Here we give the outward shift of the neighbours and maximum atomic spin moment for 9 point defects in crystals that contain caesium. These are calculated values, obtained with r2SCAN in the unnamed code.

| crystal | crystal structure | defect | mean outward shift of neighbours (Å) | max. spin moment of an atom (μB) |
|---|---|---|---|---|
| CsCaBr3 | P6_3/mmc | Br vacancy, cell of 29 atoms | −0.09 | 0.1 |
| Cs2PtCl3F3 | Fmm2 | Cl vacancy (site 2 of 2), cell of 35 atoms | −0.08 | 0.4 |
| CsFeS2 | Immm | Fe vacancy, cell of 31 atoms | −0.05 | 3.3 |
| Cs2PtCl6 | Fm-3m | Pt vacancy, cell of 35 atoms | −0.05 | 0.7 |
| Cs2LiYCl6 | Fm-3m | Cl vacancy, cell of 29 atoms | 0.06 | 0.1 |
| CsRbNi2Cl6 | P-6m2 | Cl vacancy (site 1 of 2), cell of 29 atoms | 0.07 | 1.6 |
| Cs3NbO8 | I-42m | Cs vacancy (12-fold site), cell of 47 atoms | 0.08 | 0.1 |
| CsVBr3 | P6_3/mmc | V vacancy, cell of 29 atoms | 0.27 | 2.4 |
| Cs3AlF6 | Fm-3m | Al vacancy, cell of 39 atoms | 0.40 | 0.4 |

Knowing the maximum atomic spin moment of a crystal in this set tells us little about its outward shift of the neighbours.